# Calculated densities of states near the Fermi level of crystals of two elements

For 12 crystals of two elements, the densities of states near the Fermi level were calculated with PW91, using Quantum ESPRESSO, and are given below. The calculations used structures previously relaxed with PBE. The column of mean atomic mass was derived from the formulas alone.

<table>
<tr><th>crystal</th><th>structure</th><th>mean atomic mass (u)</th><th>DOS within 0.2 eV of the Fermi level (states/eV per atom)</th></tr>
<tr><td>LiAu4</td><td>R-3m</td><td>159.0</td><td>0.3</td></tr>
<tr><td>TiSi</td><td>Pnma</td><td>38.0</td><td>0.3</td></tr>
<tr><td>SrAu5</td><td>P6/mmm</td><td>178.7</td><td>0.4</td></tr>
<tr><td>Al3Ag</td><td>C2/m</td><td>47.2</td><td>0.4</td></tr>
<tr><td>SrAg2</td><td>Imma</td><td>101.1</td><td>0.4</td></tr>
<tr><td>GaMo3</td><td>Pm-3n</td><td>89.4</td><td>0.5</td></tr>
<tr><td>InSi</td><td>CsCl type</td><td>71.5</td><td>0.5</td></tr>
<tr><td>VSi2</td><td>P6_422</td><td>35.7</td><td>0.6</td></tr>
<tr><td>ZrIr3</td><td>Cu3Au type</td><td>167.0</td><td>0.7</td></tr>
<tr><td>ReMo</td><td>Cmm2</td><td>141.1</td><td>0.9</td></tr>
<tr><td>Nb3W</td><td>Fm-3m</td><td>115.6</td><td>1.1</td></tr>
<tr><td>Ti3Ir</td><td>Pm-3n</td><td>84.0</td><td>1.4</td></tr>
</table>

The densities of states near the Fermi level did not follow the mean atomic masses in any clear way.